A comparison of minimum direct gap, density and volume per atom for crystals that contain germanium

The 10 crystals that contain germanium in the table below are compared by their minimum direct gap, density and volume per atom, which were computed with Quantum ESPRESSO at the PBEsol level. The mean atomic mass is included for comparison, and it is obtained from the chemical formula rather than from the calculations.

```
crystal	structure	minimum direct gap (eV)	density (g/cm³)	volume per atom (Å³)	mean atomic mass (u)
TiGeO4	F-43m	4.5	2.264	22.548	31
Y2MoGeS8	I-4m2	0.8	3.443	24.233	50
BaScGeF	P4/nmm	0.6	4.635	24.533	68
GeSiC2	P3m1	3.0	4.668	11.094	31
TiGeC2	P6_3mc	1.3	4.832	12.416	36
SiGeO4	P2_12_12	3.3	5.388	8.461	27
SiGeSn2O8	Imm2	1.7	6.190	10.420	39
BaGeO3	R-3m	2.2	6.611	12.959	52
Nb2Co2SiGe	P-4m2	1.2	7.623	14.682	67
Hf2GeN4	R3m	0.7	9.438	12.206	69
```

At 4.5 eV, the minimum direct gap of TiGeO4 is the largest in the table, whereas BaScGeF has the smallest minimum direct gap, with 0.6 eV. The minimum direct gap and the mean atomic mass appear to be inversely linked, since a larger minimum direct gap generally comes with a lower mean atomic mass in this set. One exception can be seen when comparing BaGeO3 with TiGeC2. Although BaGeO3 has the larger minimum direct gap (2.2 eV against 1.3 eV), its mean atomic mass of 52 u is higher than that of TiGeC2, which is 36 u. A mean minimum direct gap of 2.9 eV is found for the 4 crystals that contain oxygen, against 1.3 eV for all the others.

Whether all of these crystals can be made is not something these calculations can show, and some of them are purely hypothetical.